Using VASP 6.6.1 with PBE, we obtained the volume per atom, density and maximum atomic spin moment of 8 crystals that contain nickel, listed in the table below. Unlike the other columns, the mean atomic mass comes from the formula and not from the calculations.

```json
[
  {"crystal": "MnFeNi3PdPt2 (Amm2)", "volume per atom (Å³)": 13.2, "density (g/cm³)": 12.30, "max. spin moment of an atom (μB)": 3.6, "mean atomic mass (u)": 97.9},
  {"crystal": "MnFe4Co6Ni5 (Fmmm)", "volume per atom (Å³)": 11.2, "density (g/cm³)": 8.57, "max. spin moment of an atom (μB)": 2.8, "mean atomic mass (u)": 57.8},
  {"crystal": "Fe3Ni3Si2 (Pmmm)", "volume per atom (Å³)": 11.1, "density (g/cm³)": 7.49, "max. spin moment of an atom (μB)": 2.1, "mean atomic mass (u)": 50.0},
  {"crystal": "CoNiRu2 (P4/mmm)", "volume per atom (Å³)": 12.5, "density (g/cm³)": 10.63, "max. spin moment of an atom (μB)": 1.6, "mean atomic mass (u)": 79.9},
  {"crystal": "ZnNi4O5 (Immm)", "volume per atom (Å³)": 9.6, "density (g/cm³)": 6.59, "max. spin moment of an atom (μB)": 1.6, "mean atomic mass (u)": 38.0},
  {"crystal": "FeNiB2 (Amm2)", "volume per atom (Å³)": 8.0, "density (g/cm³)": 7.05, "max. spin moment of an atom (μB)": 1.2, "mean atomic mass (u)": 34.0},
  {"crystal": "ZnAl2FeNi2 (Pm)", "volume per atom (Å³)": 12.0, "density (g/cm³)": 6.74, "max. spin moment of an atom (μB)": 0.8, "mean atomic mass (u)": 48.8},
  {"crystal": "Al4CoNi2Ag (Pmmm)", "volume per atom (Å³)": 13.1, "density (g/cm³)": 6.23, "max. spin moment of an atom (μB)": 0.6, "mean atomic mass (u)": 49.0}
]
```

Crystals with a higher mean atomic mass mostly have a larger volume per atom as well. MnFe4Co6Ni5 and Al4CoNi2Ag go against this tendency. MnFe4Co6Ni5 has the higher mean atomic mass (57.8 u against 49.0 u), yet its volume per atom, 11.2 Å³, is smaller than that of Al4CoNi2Ag, 13.1 Å³. Likewise, Fe3Ni3Si2 has a higher mean atomic mass than ZnAl2FeNi2 (50.0 u against 48.8 u), and still its volume per atom is smaller: 11.1 Å³ for Fe3Ni3Si2, 12.0 Å³ for ZnAl2FeNi2. The volume per atom spans from 8.0 Å³ for FeNiB2 to 13.2 Å³ for MnFeNi3PdPt2.